Calculated band gaps for crystals that contain oxygen

For 14 crystals that contain oxygen, the table reports the band gaps. These are calculated values: the unnamed code was used with HSEsol throughout. The geometries were not relaxed with the method used for the values here, but with PBE. The mean atomic mass needs no calculation. It is given by the formula of each crystal.

| crystal | structure | mean atomic mass (u) | band gap (eV) |
|---|---|---|---|
| GaBO3 | R-3c | 26 | 5.65 |
| NaNbO3 | R-3 | 33 | 5.58 |
| Al4Ga4Si3GeO20 | P1 | 27 | 5.25 |
| AlGaGeO5 | Pc | 31 | 4.60 |
| ZrSiO4 | P-42_1m | 31 | 4.31 |
| ScTaO4 | P-4m2 | 48 | 4.07 |
| MgSnO3 | R-3 | 38 | 4.07 |
| GeO2 | rutile | 35 | 3.00 |
| HfTiGe2O8 | Immm | 42 | 2.98 |
| MgSc2PbO6 | P-6m2 | 42 | 1.92 |
| KBa4Sb3O | I4/mcm | 108 | 1.60 |
| TiTa2SnO8 | I-42m | 55 | 1.32 |
| TaO2 | rutile | 71 | 0.00 |
| LaMnO3 | R-3c | 48 | 0.00 |

The mean band gap is 5.17 eV for the 3 crystals that contain gallium and 2.62 eV for all the others. Looking at the band gap and the mean atomic mass side by side, one tends to fall as the other rises. KBa4Sb3O and LaMnO3 go against this tendency. The band gap of KBa4Sb3O (1.60 eV) is larger than that of LaMnO3 (0.00 eV), yet its mean atomic mass (108 u) is higher than the mean atomic mass of LaMnO3 (48 u).